Band gap and density of crystals of space group Immm that contain chlorine

Below are the band gap and density of 10 crystals of space group Immm that contain chlorine. The calculations used PBEsol as implemented in GPAW 26.7.0.

```
crystal,band gap (eV),density (g/cm³)
Ba2Hf2SiCl5,0.0,5.5
Au5Br2Cl3,0.0,9.7
RbK2Cl3,5.0,2.4
Rb2CdICl3,2.4,3.5
GaSnCl5,1.0,3.2
MgZn3Cl8,2.9,3.4
Rb2CdI3Cl,1.9,4.2
Tl2BiAsCl8,1.1,4.3
K5Br2Cl3,4.6,2.4
K3Na2Cl5,4.9,2.1
```

The density and the band gap tend to move in opposite directions: a higher density usually comes with a smaller band gap. The tendency does not hold for Rb2CdICl3 and GaSnCl5. Although Rb2CdICl3 has a higher density (3.5 g/cm³ against 3.2 g/cm³), its band gap of 2.4 eV is larger than the 1.0 eV of GaSnCl5. Averaged over the 3 crystals that contain potassium, the density is 2.3 g/cm³. For the rest it is 4.8 g/cm³. Of all entries, Au5Br2Cl3 has the highest density (9.7 g/cm³) and K3Na2Cl5 the lowest density (2.1 g/cm³).